The values in this table are maximum atomic spin moment and maximum gap near the Fermi level for 17 point defects in crystals that contain zinc, calculated in VASP 6.6.1 at the HSE06 level. Before these calculations, the structures had been relaxed with a different method, PBEsol.

\begin{tabular}{lrrrr}
\hline
crystal & crystal structure & defect & max. spin moment of an atom (μB) & max. gap near the Fermi level (eV) \\
\hline
MgZn5O6 & P3m1 & 16.7\% N & 0.69 & 0.298 \\
ZnO & Imm2 & 25\% N, −4.5\% biaxial strain in the (110) plane & 0.45 & 0.629 \\
ZnIn4CdO8 & F-43m & In vacancy, cell of 27 atoms & 0.50 & 0.875 \\
K4ZnAsP & R3m & Li-doped, cell of 28 atoms & 0.22 & 0.966 \\
ZnCdTe2 & P3m1 & B-doped, +1.5\% biaxial strain in the (0001) plane, cell of 36 atoms & 0.12 & 0.989 \\
ZnTe & wurtzite & Ga-doped, cell of 36 atoms & 0.24 & 1.242 \\
ZnS & wurtzite & 5.56\% Sb & 0.29 & 1.272 \\
CdZnS2 & Cmc2\_1 & 12.5\% Sb, −2\% biaxial strain in the (10-10) plane & 0.28 & 1.334 \\
MgZn2O3 & P3m1 & 25\% Fe & 3.79 & 1.448 \\
Mg6ZnCdO8 & P4/mmm & As-doped, cell of 32 atoms & 0.37 & 1.550 \\
Zn2SeS & P-4m2 & 25\% Mn & 4.43 & 2.480 \\
ZnCr2O4 & spinel & F-doped, cell of 28 atoms & 3.17 & 2.910 \\
ZnF2 & P4\_2/mnm & F interstitial, cell of 25 atoms & 0.46 & 3.146 \\
ZnNi3O4 & R-3m & Zn vacancy, cell of 31 atoms & 1.68 & 3.316 \\
ZnAl2O4 & spinel & Zn vacancy, cell of 27 atoms & 0.42 & 4.177 \\
MgZnO2 & R-3m & Zn vacancy, cell of 27 atoms & 0.20 & 4.185 \\
Mg2ZnO3 & Immm & Zn vacancy, +1.5\% biaxial strain in the (001) plane, cell of 29 atoms & 0.29 & 4.293 \\
\hline
\end{tabular}

The maximum gap near the Fermi level does not say much about the maximum atomic spin moment here. The two do not follow any clear pattern. The maximum atomic spin moment is largest for Zn2SeS with 25% Mn, with 4.43 μB, and smallest for B-doped ZnCdTe2, with 0.12 μB.